The following 7 point defects in crystals that contain strontium are listed with their density of states near the Fermi level, defect formation energy, maximum shift of a host atom and outward shift of the neighbours, as calculated in VASP 6.6.1 with PBE.

| crystal | crystal structure | defect | DOS within 0.4 eV of the Fermi level (states/eV per atom) | defect formation energy (eV) | max. shift of a host atom (Å) | mean outward shift of neighbours (Å) |
|---|---|---|---|---|---|---|
| SrIr2 | cubic Laves | Ir vacancy, cell of 23 atoms | 0.9 | 0.659 | 0.157 | 0.09 |
| SrHfCu2Sb4 | P4mm | Sb vacancy (site 2 of 3), cell of 31 atoms | 0.4 | 0.686 | 0.550 | -0.54 |
| SrCu2Sb2 | P4/nmm | Cu-on-Sb antisite (5-fold site), cell of 30 atoms | 0.3 | 1.592 | 0.186 | -0.16 |
| SrSi2 | I4_1/amd | Si vacancy, cell of 29 atoms | 0.3 | 0.054 | 0.125 | 0.07 |
| Sr5Al9 | R-3m | Al vacancy (3-fold site), cell of 27 atoms | 0.5 | 0.861 | 0.156 | -0.06 |
| Sr2GaIn2Pb | P3m1 | In vacancy (next to 3 Pb), cell of 23 atoms | 0.5 | 0.215 | 0.423 | -0.42 |
| BaSrAl7Ge | P4mm | Al vacancy (site 4 of 5), cell of 29 atoms | 0.4 | 1.103 | 0.249 | -0.20 |

Of the crystals listed, the Sb vacancy in SrHfCu2Sb4 has the largest maximum shift of a host atom and the Si vacancy in SrSi2 the smallest. The table shows a tendency toward a smaller outward shift of the neighbours in crystals with a larger maximum shift of a host atom. Compare the Ir vacancy in SrIr2 and the Si vacancy in SrSi2: maximum shift of a host atom 0.157 Å against 0.125 Å, outward shift of the neighbours 0.09 Å against 0.07 Å. Here the larger maximum shift of a host atom comes with an outward shift of the neighbours that is larger.

The defects are neutral. Energies refer to atoms exchanged with the pure elements.